# Films that contain aluminium: mean nearest-neighbour distance and surface energy from calculation

This table reports the mean nearest-neighbour distance and surface energy of 11 films that contain aluminium, calculated with PET-OMAD-S using UPET.

| crystal | crystal structure | film | mean nearest-neighbour distance (Å) | surface energy (J/m²) |
|---|---|---|---|---|
| GaAlN2(100) | Pmn2_1 | 9.5 Å | 1.862 | 2.1 |
| TiAl(11-20) | WC type | 5.8 Å | 2.659 | 1.7 |
| Al2Cu(100) | I4/mcm | 12.0 Å | 2.489 | 1.5 |
| Al4RuMo(010) | Cmmm | 16.9 Å | 2.598 | 1.3 |
| Al2Pt(111) | antifluorite | 13.6 Å | 2.521 | 1.2 |
| MgAl4(001) | C2/m | 12.5 Å | 2.847 | 1.2 |
| AlIn2P3(010) | Cc | 18.2 Å | 2.415 | 0.8 |
| CaLiAlF6(11-20) | P312 | 5.0 Å | 1.795 | 0.7 |
| AlIn4P5(100) | Imm2 | 4.1 Å | 2.420 | 0.6 |
| AlGaInAs3(010) | Imm2 | 8.2 Å | 2.480 | 0.6 |
| AlSb(100) | I-4m2 | 21.7 Å | 2.793 | 0.5 |

Among these crystals, MgAl4(001) has the largest mean nearest-neighbour distance, 2.847 Å, and CaLiAlF6(11-20) the smallest mean nearest-neighbour distance, 1.795 Å. For these entries, knowing the mean nearest-neighbour distance does not allow the surface energy to be judged in any clear way. Close agreement in mean nearest-neighbour distance between Al2Cu(100) (2.489 Å) and AlGaInAs3(010) (2.480 Å) is not matched by their surface energy, which is 1.5 J/m² and 0.6 J/m².